The table below lists the Fermi velocity and mean nearest-neighbour distance of 8 crystals of space group P4/mmm, which I calculated with PBEsol in VASP.

| crystal | mean Fermi velocity (×10⁵ m/s) | mean nearest-neighbour distance (Å) |
|---|---|---|
| Co2Pd | 2.34 | 2.47 |
| TaNbAg2 | 4.94 | 2.77 |
| Hf2VCo | 2.97 | 2.72 |
| ZnFeCo2 | 2.67 | 2.44 |
| TiNi2W | 2.94 | 2.63 |
| CoRuMo2 | 4.61 | 2.63 |
| PtW | 4.74 | 2.71 |
| CaTe3 | 15.38 | 3.14 |

As a rule, though with some exceptions, I find a higher Fermi velocity for crystals whose mean nearest-neighbour distance is larger. The tendency does not hold for Co2Pd and ZnFeCo2. The mean nearest-neighbour distance of Co2Pd is larger (2.47 Å, against 2.44 Å for ZnFeCo2). Its Fermi velocity is lower (2.34 ×10⁵ m/s, against 2.67 ×10⁵ m/s). I obtain the largest mean nearest-neighbour distance for CaTe3, with 3.14 Å, and the smallest for ZnFeCo2, with 2.44 Å.